Here we report the minimum direct gap and electron affinity for 11 films with (001) faces, all calculated with r2SCAN using VASP. The crystal structures come from an earlier relaxation with PBE.

```
crystal,crystal structure,film,minimum direct gap (eV),electron affinity (eV)
SrCO3(001),Pnma,12.7 Å,4.44,0.35
HfO2(001),I4_1/amd,13.2 Å,4.13,2.15
TaNO(001),P2_1/c,10.3 Å,2.17,5.03
Ag2CO3(001),P2_1/m,5.0 Å,2.13,4.21
PbSe(001),rock salt,12.4 Å,1.35,3.33
LaNbO4(001),I4_1/a,14.7 Å,4.42,2.88
AgCl(001),rock salt,16.8 Å,2.67,4.22
Si(001),C2/m,"4.7 Å, H-capped",2.29,3.34
Ge(001),P4_32_12,"7.2 Å, H-capped",1.78,3.65
MgO(001),rock salt,17.0 Å,4.26,1.22
TaAlO4(001),C2/m,6.2 Å,4.79,2.35
```

In most cases, a crystal whose electron affinity is larger has a smaller minimum direct gap. The tendency does not hold for AgCl(001) and PbSe(001). Although AgCl(001) has a larger electron affinity (4.22 eV, against 3.33 eV for PbSe(001)), its minimum direct gap of 2.67 eV is larger than the 1.35 eV of PbSe(001). One more exception comes from TaNO(001) and Ge(001). Although TaNO(001) has the larger electron affinity, 5.03 eV compared with 3.65 eV, its minimum direct gap of 2.17 eV is larger than the 1.78 eV of Ge(001). SrCO3(001) shows the smallest electron affinity (0.35 eV), while TaNO(001) shows the largest (5.03 eV).